## Crystals of space group P3m1 that contain arsenic: lattice parameter a, formation energy and density of states near the Fermi level

Using PBE in VASP, lattice parameter a, formation energy and density of states near the Fermi level were calculated for 12 crystals of space group P3m1 that contain arsenic, and the table gives the results. Only the formula is needed for the mean atomic mass, so this column is not a calculated result.

| crystal | a (Å) | formation energy (eV/atom) | mean atomic mass (u) | DOS within 0.2 eV of the Fermi level (states/eV per atom) |
|---|---|---|---|---|
| V4MoAs4C | 3.14 | -0.302 | 61 | 0.50 |
| AlBiAsP | 4.07 | -0.072 | 85 | 0.12 |
| AlGa3As2N2 | 3.63 | -0.186 | 52 | 0.15 |
| AlFeAsN | 3.41 | 0.104 | 43 | 0.82 |
| AlGa2BAs2N2 | 3.44 | -0.176 | 44 | 0.10 |
| Ga3InSb3As | 4.38 | -0.138 | 96 | 0.07 |
| InBSbAs | 4.00 | 0.236 | 81 | 0.06 |
| In2BAs2N | 3.76 | 0.096 | 67 | 0.13 |
| ZnGeAsN | 3.55 | 0.316 | 57 | 0.54 |
| TiPbAsN | 3.29 | -0.435 | 86 | 0.46 |
| Li3Ag3SbAs | 4.66 | -0.322 | 68 | 0.08 |
| Ga2InBiAs2 | 4.28 | -0.108 | 102 | 0.20 |

In most cases, the lattice parameter a is smaller where the density of states near the Fermi level is higher. Compare Ga2InBiAs2 with AlGa2BAs2N2: Ga2InBiAs2 has the higher density of states near the Fermi level, 0.20 states/eV per atom against 0.10 states/eV per atom, and still its lattice parameter a (4.28 Å) is larger than that of AlGa2BAs2N2 (3.44 Å). The same kind of exception occurs for AlFeAsN against V4MoAs4C. With 0.82 states/eV per atom, AlFeAsN has the higher density of states near the Fermi level of the two (0.50 states/eV per atom for V4MoAs4C), while its lattice parameter a of 3.41 Å is larger than the 3.14 Å of V4MoAs4C. As with any calculation of this kind, there is no indication of whether all these crystals can be made. Some exist only on paper.